## Computed defect formation energy, maximum shift of a host atom and outward shift of the neighbours of molybdenum vacancies in crystals that contain sulfur

For 7 molybdenum vacancies in crystals that contain sulfur, the defect formation energy, maximum shift of a host atom and outward shift of the neighbours given below were calculated with r2SCAN+D3(BJ) using VASP 6.6.1.

| crystal | crystal structure | defect | defect formation energy (eV) | max. shift of a host atom (Å) | mean outward shift of neighbours (Å) |
|---|---|---|---|---|---|
| W2Mo2Se7S | P3m1 | Mo vacancy (next to 6 Se), cell of 35 atoms | 5.7 | 0.0 | 0.0 |
| Mo4Se7S | P3m1 | Mo vacancy (site 3 of 4), cell of 35 atoms | 5.7 | 0.0 | 0.0 |
| MoSeS | P-6m2 | Mo vacancy (next to 6 Se), cell of 23 atoms | 5.5 | 0.1 | -0.1 |
| Mo2Se3S | Imm2 | Mo vacancy (next to 4 S and 2 Se), cell of 23 atoms | 6.4 | 0.1 | 0.0 |
| W2Mo2SeS7 | P3m1 | Mo vacancy (site 1 of 2), cell of 35 atoms | 7.1 | 0.1 | 0.1 |
| Mo2TeSeS2 | P3m1 | Mo vacancy (next to 3 S and 3 Se), cell of 23 atoms | 5.9 | 0.1 | 0.0 |
| Mo4TeSeS6 | Cm | Mo vacancy (site 4 of 4), cell of 23 atoms | 5.1 | 0.5 | 0.0 |

Comparing any two crystals, the one with the larger outward shift of the neighbours usually has the higher defect formation energy too. The tendency does not hold for the Mo vacancy in Mo4TeSeS6 and the Mo vacancy in MoSeS. Although the Mo vacancy in Mo4TeSeS6 has the larger outward shift of the neighbours, 0.0 Å compared with -0.1 Å, its defect formation energy of 5.1 eV is lower than the 5.5 eV of the Mo vacancy in MoSeS. The defect formation energy ranges from 5.1 eV for the Mo vacancy in Mo4TeSeS6 to 7.1 eV for the Mo vacancy in W2Mo2SeS7. All defects here carry no charge. Their energies assume that atoms are exchanged with the pure elements.